# Crystals that contain aluminium: calculated bulk modulus, elastic constant C44 and shear modulus

The table lists the bulk modulus, elastic constant C44 and shear modulus of 14 crystals that contain aluminium, calculated with PET-OMat-S in UPET. These calculations say nothing about whether every crystal listed can be made, and some of them exist only on paper.

```
crystal             bulk modulus (GPa)  C44 (GPa)  shear modulus (GPa)
Al2InSb3 (P3m1)                     45         21                22.69
Al4InSb2As3 (R3m)                   54         27                30.40
Al3Sb2As (P-4m2)                    54         40                31.15
AlBSb2 (P-4m2)                      67         48                37.48
Y3Al2GaN6 (P3m1)                   126         27                37.56
Al2Au (CdI2 type)                   97         59                41.29
AlGa4P3N2 (R3m)                     96         49                54.19
Ta3Mn3Al2 (R3m)                    159         61                55.04
MgZr4AlC2 (P-6m2)                   96         37                56.15
Al4Ni5Cu (P4/mmm)                  161        117                56.50
La2AlRuO6 (R-3)                    182         70                63.30
Ti2Al5Co (P4/mmm)                  117         90                71.49
Al7Cu2Ru5 (P4/mmm)                 167        103                91.08
ScAlN2 (P4/mmm)                    209        187               164.31
```

As a rule, though not always, a higher shear modulus comes with a higher elastic constant C44. MgZr4AlC2 and Al2Au run against this trend. The shear modulus of MgZr4AlC2 is higher (56.15 GPa versus 41.29 GPa), while its elastic constant C44 is lower (37 GPa versus 59 GPa).